## Crystals that contain germanium: mean nearest-neighbour distance, elastic constant C12 and elastic constant C11

The table lists the mean nearest-neighbour distance, elastic constant C12 and elastic constant C11 of 17 crystals that contain germanium. All values were calculated with GFN1-xTB in tblite.

<table>
<tr><th>crystal</th><th>mean nearest-neighbour distance (Å)</th><th>C12 (GPa)</th><th>C11 (GPa)</th></tr>
<tr><td>GeSnC14 (P-4m2)</td><td>1.6538</td><td>158.2</td><td>704.0</td></tr>
<tr><td>HfSi4GeN8 (F-43m)</td><td>1.9327</td><td>137.5</td><td>305.0</td></tr>
<tr><td>Ge5C7 (P3m1)</td><td>1.7932</td><td>111.5</td><td>291.2</td></tr>
<tr><td>TiSi4GeN8 (I-4)</td><td>1.7732</td><td>153.3</td><td>253.1</td></tr>
<tr><td>Si5Ge3SnC3 (P3m1)</td><td>2.1087</td><td>59.1</td><td>161.1</td></tr>
<tr><td>Si7Ge3 (R3m)</td><td>2.4359</td><td>52.8</td><td>144.5</td></tr>
<tr><td>Si3Ge3SnC (P3m1)</td><td>2.2652</td><td>70.6</td><td>136.9</td></tr>
<tr><td>Si8GeSn (R3m)</td><td>2.4293</td><td>52.2</td><td>131.1</td></tr>
<tr><td>TaSi4Ge5 (I-4m2)</td><td>2.4396</td><td>48.0</td><td>109.6</td></tr>
<tr><td>Si2Ge7Sn (R3m)</td><td>2.4871</td><td>48.5</td><td>109.0</td></tr>
<tr><td>Si7GeSn2 (R3m)</td><td>2.4385</td><td>46.6</td><td>107.9</td></tr>
<tr><td>TaSi3Ge4 (P-4m2)</td><td>2.4310</td><td>51.4</td><td>98.0</td></tr>
<tr><td>Ge3Sn (P-6m2)</td><td>2.4993</td><td>50.9</td><td>97.8</td></tr>
<tr><td>SiGe6Sn3 (R3m)</td><td>2.5191</td><td>51.8</td><td>96.9</td></tr>
<tr><td>Ge5Sn3 (P-43m)</td><td>2.5430</td><td>54.7</td><td>92.2</td></tr>
<tr><td>GeSn (zinc blende)</td><td>2.6384</td><td>54.4</td><td>86.2</td></tr>
<tr><td>Ge3C (P-6m2)</td><td>2.1442</td><td>67.8</td><td>82.5</td></tr>
</table>

The largest value of the mean nearest-neighbour distance is 2.6384 Å, for GeSn. The smallest is 1.6538 Å, for GeSnC14. Crystals with a larger mean nearest-neighbour distance mostly have a lower elastic constant C11. The tendency does not hold for Si2Ge7Sn and Ge3C. The mean nearest-neighbour distance of Si2Ge7Sn is larger (2.4871 Å, against 2.1442 Å for Ge3C). Its elastic constant C11 is higher (109.0 GPa, against 82.5 GPa).

Not every crystal in this list may be possible to make. The calculations do not decide this. Some exist only on paper.